Using UPET 0.3.1 with PET-MAD-S 1.6, we computed the formation energy and elastic constant C12 of 15 crystals of two elements. The table gives the values. The mean atomic mass needed no calculation beyond the formula.

```
crystal     structure  formation energy (eV/atom)  mean atomic mass (u)  C12 (GPa)
TaAs2          I4/mmm                      -0.221                 110.3       99.8
Nb4Al3         P6/mmm                      -0.363                  64.7       92.4
NaH         rock salt                      -0.256                  12.0        7.4
Ti4Al3         P6_3/m                      -0.340                  38.9       61.7
Nb2C        CdI2 type                      -0.614                  65.9      123.4
NbPd           P4/nmm                      -0.335                  99.7      204.1
Ga2Pt    antifluorite                      -0.627                 111.5      101.6
MgAg2     cubic Laves                      -0.064                  80.0       62.5
SnS         rock salt                      -0.425                  75.4       18.6
CaB6            Pm-3m                      -0.494                  15.0       18.4
Mg2Si    antifluorite                      -0.207                  25.6       27.1
NbC         rock salt                      -0.683                  52.5       72.0
ScTa5           P-62m                       0.241                 158.3      464.7
LuMg          WC type                       0.059                  99.6       39.2
GaP       zinc blende                      -0.521                  50.3       55.5
```

Of the crystals in the table, ScTa5 had the highest elastic constant C12 (464.7 GPa) and NaH the lowest elastic constant C12 (7.4 GPa). There was a general trend in the table for the elastic constant C12 to be higher when the mean atomic mass was higher.

The trend did not hold for SnS and Ti4Al3: SnS had the higher mean atomic mass (75.4 u, against 38.9 u for Ti4Al3), but its elastic constant C12, 18.6 GPa, was lower than that of Ti4Al3, 61.7 GPa. Another case that did not fit was LuMg compared with Nb4Al3. With 99.6 u, LuMg had the higher mean atomic mass of the two (Nb4Al3: 64.7 u). Its elastic constant C12, however, was lower, with 39.2 GPa for LuMg and 92.4 GPa for Nb4Al3.